The table gives calculated values of the density, band gap and volume per atom for 10 crystals of four elements. The calculations were done in SIESTA 5.4.2 with optB88-vdW. The mean atomic mass is listed for reference. It was not computed. It is fixed by the formula.

| crystal | structure | density (g/cm³) | band gap (eV) | volume per atom (Å³) | mean atomic mass (u) |
|---|---|---|---|---|---|
| K4Li2AsP | Amm2 | 1.96 | 0.8 | 29.25 | 35 |
| Zn2CdSb2P4 | P-42m | 4.39 | 0.0 | 25.66 | 68 |
| AlInSbAs | Pmm2 | 4.68 | 0.0 | 30.03 | 85 |
| ZrSnN2Cl2 | C2/m | 4.72 | 1.1 | 18.11 | 51 |
| CdAgAsS3 | Cc | 4.80 | 1.3 | 22.56 | 65 |
| Ga3InAsN3 | P3m1 | 5.81 | 0.0 | 15.75 | 55 |
| Sr2HfSnO6 | P4/mmm | 6.71 | 2.1 | 14.06 | 57 |
| TiSnPb2O6 | Fm-3m | 8.40 | 2.4 | 13.39 | 68 |
| Ti2Ta3Nb3C4 | P3m1 | 9.65 | 0.0 | 13.84 | 80 |
| AlFePtRh | Pmmm | 11.13 | 0.0 | 14.20 | 95 |

Which crystal has the largest volume per atom? It is AlInSbAs, at 30.03 Å³. The smallest belongs to TiSnPb2O6, at 13.39 Å³. A rough rule holds in this set. A higher density tends to come with a smaller volume per atom. Treat it as a tendency only.

The trend does not hold for every pair. Compare AlFePtRh with TiSnPb2O6. The density of AlFePtRh is 11.13 g/cm³, that of TiSnPb2O6 is 8.40 g/cm³. But the volume per atom of AlFePtRh is larger, at 14.20 Å³ against 13.39 Å³. Why is AlFePtRh the denser one? Not because its atoms are packed closer. Its volume per atom is in fact larger. Its atoms are simply heavier, with a mean mass of 95 u against 68 u for TiSnPb2O6. The density of AlInSbAs is 4.68 g/cm³. That of ZrSnN2Cl2 is 4.72 g/cm³, almost the same. The volume per atom values are 30.03 Å³ and 18.11 Å³. These differ clearly. Split the table in two. The 4 crystals that contain arsenic have a mean volume per atom of 24.40 Å³. The others have a mean of 16.54 Å³.